All values in the table come from GFN1-xTB calculations in tblite 0.8.0, and they cover the volume per atom, Poisson's ratio and density of 13 crystals that contain arsenic.

```
crystal       structure  volume per atom (Å³)  Poisson's ratio  density (g/cm³)
Al6AsP5            C222                 21.44           0.2765              2.5
Al4SbAsP2           R3m                 22.18           0.3881              3.4
Al2InAsP2          P3m1                 23.07           0.3318              3.7
AlGa2AsP2          P3m1                 22.46           0.2692              3.7
Al5InAs5P            Cm                 22.21           0.3282              4.1
Al2Ga2SbAs2P         P2                 23.53           0.3167              4.4
AlGa2As3             Cc                 23.19           0.2838              4.7
In3AsP2          Pmn2_1                 27.04           0.3493              4.9
In5As2P3             C2                 27.10           0.3479              5.0
Ga2InAs3         P6_3mc                 24.51           0.3180              5.4
In7As6P              R3                 27.87           0.3850              5.5
In6SbAs4P            Cm                 28.70           0.3649              5.5
GaInAs2            P3m1                 25.22           0.3660              5.5
```

Broadly speaking, a crystal with a larger volume per atom also has a higher density, but the pattern is not strict. In3AsP2 and Ga2InAs3 go the other way. The volume per atom is 27.04 Å³ for In3AsP2 and 24.51 Å³ for Ga2InAs3, so larger for In3AsP2, but the density of In3AsP2 is lower, 4.9 g/cm³ against 5.4 g/cm³. Mean atomic mass in u, divided by volume per atom in Å³, gives the density once you multiply by 1.6605 to convert to g/cm³. On average, the volume per atom is 22.58 Å³ for the 7 crystals that contain aluminium and 26.74 Å³ for the others.